# Calculated elastic constant C12, elastic constant C11 and minimum optical phonon frequency for crystals that contain niobium

For each of 12 crystals that contain niobium, the following table gives the elastic constant C12, elastic constant C11 and minimum optical phonon frequency as calculated with PBEsol in the unnamed plane-wave code.

| crystal | C12 (GPa) | C11 (GPa) | min. optical phonon at Γ (cm⁻¹) |
|---|---|---|---|
| NbN (WC type) | 221.60 | 602.98 | 524 |
| ZrTi2NbN4 (P4mm) | 250.69 | 504.91 | 148 |
| NbRuMo2 (F-43m) | 193.50 | 412.73 | 112 |
| HfNbWC3 (P3m1) | 155.33 | 572.91 | 102 |
| NbRuN (P4/nmm) | 281.78 | 508.02 | 97 |
| BaSrTiNbO6 (F-43m) | 102.53 | 344.40 | 87 |
| Nb2GaC (P6_3/mmc) | 98.35 | 336.47 | 83 |
| Ta2NbMo3 (P4/mmm) | 155.32 | 415.90 | 73 |
| ScNbS4 (I-4) | 2.86 | 16.19 | 65 |
| HfNbW2N4 (P3m1) | 231.88 | 595.08 | 63 |
| Nb5W2 (I4/mmm) | 164.61 | 337.92 | 57 |
| Ba2YNbO6 (P4/mmm) | 75.18 | 283.58 | -287 |

- Crystals with a higher elastic constant C11 tend to have a higher elastic constant C12 as well.
- An exception is NbN: its elastic constant C11 (602.98 GPa) is higher than that of NbRuN (508.02 GPa), yet its elastic constant C12, 221.60 GPa, is lower than that of NbRuN (281.78 GPa).
- The 4 crystals that contain nitrogen have a mean elastic constant C12 of 246.49 GPa, compared with 118.46 GPa for the rest.

In the table of phonon frequencies, imaginary modes are listed as negative values. Their presence shows that the structure, as given, is not stable.